### Values of effective hole mass, minimum direct gap and effective electron mass in crystals that contain sulfur

Using VASP 6.6.1 and mBJ, we obtained the effective hole mass, minimum direct gap and effective electron mass of 15 crystals that contain sulfur, listed in the table that follows. Before the calculations reported here, each structure was relaxed with PBEsol.

| crystal | hole mass (mₑ) | minimum direct gap (eV) | electron mass (mₑ) |
|---|---|---|---|
| HfSO (P2_13) | 0.7 | 4.70 | 1.073 |
| Li2InBiS4 (C2/m) | 0.7 | 2.64 | 0.886 |
| CuSbS2 (R3m) | 0.3 | 1.14 | 0.830 |
| MgSiS3 (R-3) | 0.8 | 2.78 | 0.604 |
| Cd2SeSO8 (Amm2) | 2.0 | 5.31 | 0.593 |
| ZnPbS2 (P3m1) | 0.7 | 2.16 | 0.567 |
| Li2S (antifluorite) | 0.9 | 5.88 | 0.444 |
| ZnSnS2 (Pm) | 0.6 | 1.91 | 0.379 |
| MgZnCd2S4 (P3m1) | 0.8 | 2.90 | 0.327 |
| Mg4Te2SeS (P3m1) | 0.7 | 2.90 | 0.313 |
| Mg4Zn4Se3S5 (R3m) | 0.6 | 3.35 | 0.298 |
| MgZn3SeS3 (R3m) | 0.6 | 3.17 | 0.267 |
| CdS (wurtzite) | 0.6 | 2.74 | 0.251 |
| MgCdHgS3 (P3m1) | 0.6 | 1.86 | 0.237 |
| Cd4Te2SeS (P3m1) | 0.4 | 1.39 | 0.187 |

The minimum direct gap is largest for Li2S (5.88 eV) and smallest for CuSbS2 (1.14 eV). Crystals with a larger effective hole mass mostly show a larger minimum direct gap too, although not every pair need follow this.

Li2InBiS4 and Mg4Zn4Se3S5 run against this pattern. Li2InBiS4 has the larger effective hole mass (0.7 mₑ vs. 0.6 mₑ), and still its minimum direct gap, 2.64 eV, is smaller than the 3.35 eV found for Mg4Zn4Se3S5. Another case runs against the tendency as well. Although the effective hole mass of ZnPbS2 (0.7 mₑ) is larger than that of MgZn3SeS3 (0.6 mₑ), the minimum direct gap of ZnPbS2 is smaller than that of MgZn3SeS3, with 2.16 eV against 3.17 eV.